**Crystals that contain tungsten: computed band gaps**

Calculations with LDA in FLEUR were carried out for 9 crystals that contain tungsten, and the resulting band gaps are collected in the table. Structural relaxation was done separately with rev-vdW-DF2, and the relaxed structures were used as input. The mean atomic mass in the table is not a result of the calculations but follows directly from the formula.

| crystal | band gap (eV) | mean atomic mass (u) |
|---|---|---|
| WMoTe4 (P-6m2) | 0.73 | 132 |
| W2TeSe3 (P-3m1) | 0.66 | 122 |
| NbW3Te3Se5 (P3m1) | 0.00 | 119 |
| WMoTe3S (P3m1) | 0.22 | 116 |
| WTeS (R3m) | 0.57 | 114 |
| WMoTe2SeS (P3m1) | 0.52 | 108 |
| VWSe4 (P-6m2) | 0.00 | 92 |
| WS2 (P6_3mc) | 0.00 | 83 |
| WSnS4 (P2/m) | 0.00 | 72 |

The mean band gap is 0.45 eV for the 6 crystals that contain tellurium and 0.00 eV for all others in the table. A larger band gap mostly goes together with a higher mean atomic mass in this table. Exceptions exist, such as WMoTe2SeS compared with NbW3Te3Se5. The band gap of WMoTe2SeS (0.52 eV) is larger than that of NbW3Te3Se5 (0.00 eV), but its mean atomic mass (108 u) is lower than 119 u.